## Table of volume per atom and maximum atomic spin moment for crystals of space group P6_3/mmc

The table lists 10 crystals of space group P6_3/mmc together with their volume per atom and maximum atomic spin moment, as calculated with PBE in VASP 6.6.1.

```
crystal    volume per atom (Å³)  max. spin moment of an atom (μB)
Hf9CoW4                   19.77                              0.00
Hf9V4Si                   19.35                              0.00
LuNiP                     16.03                              0.00
TiMn2                     12.60                              0.01
Mn3Al9P                   14.03                              0.61
Zr9Cr4Fe                  18.78                              0.88
LaZnCo2                   16.52                              1.02
Zr4Mn3Mo5                 17.01                              1.46
RbCo9Au5                  17.46                              1.94
Rb4FeBi2                  46.84                              3.12
```

Knowing the maximum atomic spin moment of a crystal in this table tells us little about its volume per atom.

Volumes from PBE tend to be a little larger than measured ones, which makes the densities slightly too low.